# Maximum atomic spin moment and substitution energy of point defects in crystals that contain calcium

This page collects calculated values of maximum atomic spin moment and substitution energy for 16 point defects in crystals that contain calcium. All calculations were carried out in VASP with PBEsol.

```
crystal     crystal structure                                                               defect  max. spin moment of an atom (μB)  substitution energy (eV)
CaNi4O8                  R-3m                                           Co-doped, cell of 26 atoms                             1.253                      −1.0
Ca2Mn3O8                 C2/m                                           Cr-doped, cell of 26 atoms                             2.757                      −0.5
Ca2Nb2O7                Fd-3m                                           Zr-doped, cell of 44 atoms                             0.192                      −0.1
CaCo2As2               I4/mmm                                           Ni-doped, cell of 25 atoms                             0.678                       0.0
Rb2Ca2SbAs               P4mm  Eu-doped, +1.5% biaxial strain in the (001) plane, cell of 24 atoms                             6.764                       0.7
CaH2CClO3                C2/m                                           Sc-doped, cell of 32 atoms                             0.129                       0.9
CaGeN2                  I-42d                                            B-doped, cell of 32 atoms                             0.100                       1.0
Ca4BiAs                  I4mm                                           Si-doped, cell of 30 atoms                             0.012                       1.7
SrCaOsH6                F-43m                                           Re-doped, cell of 36 atoms                             0.793                       2.1
Ca2NCl                   R-3m                                           Ge-doped, cell of 28 atoms                             0.279                       3.7
CaMgSi2O6                C2/c                                           Cu-doped, cell of 40 atoms                             0.658                       5.6
CaSiO3                    P-1                                           Ga-doped, cell of 30 atoms                             0.155                       5.9
Ca2SiO4                I4/mmm                                            H-doped, cell of 35 atoms                             0.145                       6.6
CaIn2O4                spinel                                           Ag-doped, cell of 28 atoms                             0.348                       6.9
CaF2                 fluorite                                           Co-doped, cell of 24 atoms                             2.705                       7.6
Ca2Ta2O7                Fd-3m                                            P-doped, cell of 44 atoms                             0.284                       8.1
```

The maximum atomic spin moments range from 0.012 μB for Si-doped Ca4BiAs to 6.764 μB for Eu-doped Rb2Ca2SbAs. The maximum atomic spin moments and substitution energies listed here do not follow each other in any evident way. Splitting the table by whether the crystals contain arsenic gives mean maximum atomic spin moments of 2.485 μB for those 3 and 0.754 μB for the rest. The energies listed are those of neutral defects, taking the pure elements as the source and sink of the exchanged atoms.